# Crystals that contain nitrogen: calculated density and volume per atom

Consider the 15 crystals that contain nitrogen in the table below, whose density and volume per atom have been obtained from PBE calculations run in VASP. Only the mean atomic mass does not stem from the calculations, since the formula already determines it.

| crystal | density (g/cm³) | mean atomic mass (u) | volume per atom (Å³) |
|---|---|---|---|
| YAl4InN6 (Cm) | 4.42 | 33 | 12.399 |
| Sc2AlGa3N6 (P2/m) | 5.55 | 34 | 10.222 |
| Al2Ga3InN6 (Pm) | 5.32 | 38 | 12.024 |
| Y2AlGaN4 (Pmm2) | 4.95 | 41 | 13.861 |
| Al2GaInP3N (Pm) | 3.69 | 43 | 19.439 |
| ZrTi2Mo2N5 (C2/m) | 7.14 | 45 | 10.433 |
| YAlInN3 (I4mm) | 6.07 | 45 | 12.432 |
| ScAlGa6In4N12 (Cm) | 5.81 | 47 | 13.316 |
| Nb2NO (R-3m) | 7.87 | 54 | 11.380 |
| TaV2RuCN3 (P3m1) | 9.37 | 55 | 9.701 |
| ZrHfTiN3 (P-6m2) | 8.90 | 60 | 11.178 |
| TaNb4N5 (I4/mmm) | 9.55 | 62 | 10.823 |
| WMoN2 (Pmma) | 12.57 | 77 | 10.164 |
| Hf3TiN4 (Pmm2) | 11.83 | 80 | 11.219 |
| HfGePb2N4 (Cm) | 8.92 | 90 | 16.790 |

The density ranges from 3.69 g/cm³ for Al2GaInP3N up to 12.57 g/cm³ for WMoN2. The mean atomic mass and the density tend to rise together: where the mean atomic mass is higher, the density is usually higher too. A case that runs against it is Al2GaInP3N, whose mean atomic mass of 43 u exceeds the 34 u of Sc2AlGa3N6, while its density of 3.69 g/cm³ is lower than the value for Sc2AlGa3N6, 5.55 g/cm³. Comparing the volumes per atom settles the question. For Al2GaInP3N it is 19.439 Å³, for Sc2AlGa3N6 it is 10.222 Å³. Density is the mean atomic mass divided by this volume, so although the atoms of Al2GaInP3N are heavier, the greater room they occupy makes Al2GaInP3N the less dense of the two. If we split the table, the 7 crystals that contain aluminium come to a mean density of 5.12 g/cm³, and the remaining ones to 9.52 g/cm³.